### Calculated gap between filled and empty levels and defect formation energy of point defects in crystals that contain molybdenum

The table below holds the gap between filled and empty levels and defect formation energy for 9 point defects in crystals that contain molybdenum. All values are computed with PBE+D3(BJ) in VASP 6.6.1.

| crystal | crystal structure | defect | gap between filled and empty levels (eV) | defect formation energy (eV) |
|---|---|---|---|---|
| Mo4Se7S | P3m1 | H interstitial, cell of 37 atoms | 0.0 | 1.05 |
| W2Mo2Se3S5 | Pm | Mo-on-W antisite (next to 4 S and 2 Se), cell of 24 atoms | 0.8 | -0.23 |
| Mo2Se3S | P3m1 | Se vacancy (site 3 of 3), cell of 23 atoms | 0.0 | 3.06 |
| MoSe2 | P6_3/mmc | Mo vacancy, cell of 23 atoms | 0.0 | 5.26 |
| Mo2TeSeS2 | P3m1 | Se-on-S antisite (site 1 of 2), −3% biaxial strain in the (0001) plane, cell of 24 atoms | 0.5 | 0.57 |
| Mo4TeSe4S3 | Pm | Mo vacancy (next to 3 S, 1 Se and 2 Te), cell of 23 atoms | 0.0 | 4.57 |
| Mo2TeS3 | P3m1 | Cu interstitial, cell of 25 atoms | 0.0 | 1.08 |
| W3MoSe6S2 | P3m1 | Se vacancy (site 6 of 6), cell of 35 atoms | 0.3 | 2.98 |
| Mo4Te2Se5S | Pm | S-on-Te antisite (site 1 of 2), cell of 24 atoms | 0.6 | -1.29 |

In this table the Mo vacancy in MoSe2 reaches the highest defect formation energy, 5.26 eV, while the S-on-Te antisite in Mo4Te2Se5S has the lowest defect formation energy, -1.29 eV. As a rule, the gap between filled and empty levels is smaller where the defect formation energy is higher, though not in every case. Compare the Se vacancy in W3MoSe6S2 with the H interstitial in Mo4Se7S. With 2.98 eV against 1.05 eV, the Se vacancy in W3MoSe6S2 has a higher defect formation energy, yet its gap between filled and empty levels of 0.3 eV is larger than the 0.0 eV of the H interstitial in Mo4Se7S. Defect energies in this data set refer to neutral defects, with atoms exchanged with the pure elements.